Below are 11 films that contain silver. For each one, GPAW 26.7.0 calculations at the PBE level give the ionisation energy, electron affinity and band gap shown. The crystal structures were relaxed with PBEsol before these calculations.

```
crystal,crystal structure,film,ionisation energy (eV),electron affinity (eV),band gap (eV)
LiAgTe(110),half-Heusler,11.5 Å,4.292,3.139,1.15
AgAuI2(11-20),R3m,4.6 Å,4.920,3.332,1.59
AgAsO2(001),C2,12.6 Å,5.056,2.793,2.26
AgBiS2(11-20),R-3m,8.3 Å,5.137,3.413,1.72
Ag2Se(100),Cmcm,9.2 Å,5.457,4.092,1.36
Li2AgCl3(010),Immm,13.1 Å,5.457,2.631,2.83
ScAgS2(11-20),R3m,5.5 Å,5.569,4.064,1.51
Ag2BrCl(11-20),R-3m,7.9 Å,5.603,4.557,1.05
Ag2IBr(11-20),R3m,6.7 Å,5.711,3.758,1.95
LiAg2BrCl2(11-20),P3m1,7.7 Å,6.158,3.947,2.21
LiAgCl2(11-20),R-3m,3.7 Å,7.090,3.120,3.97
```

Ag2BrCl(11-20) has the largest electron affinity in the table, 4.557 eV, and Li2AgCl3(010) has the smallest, 2.631 eV. The band gap and the electron affinity mostly move in opposite directions: where the band gap is larger, the electron affinity is usually smaller. LiAg2BrCl2(11-20) does not fit this tendency: its band gap is larger than that of LiAgTe(110) (2.21 eV against 1.15 eV), yet its electron affinity is larger, 3.947 eV against 3.139 eV. The mean electron affinity is 4.087 eV for the 3 crystals that contain bromine and 3.323 eV for the rest.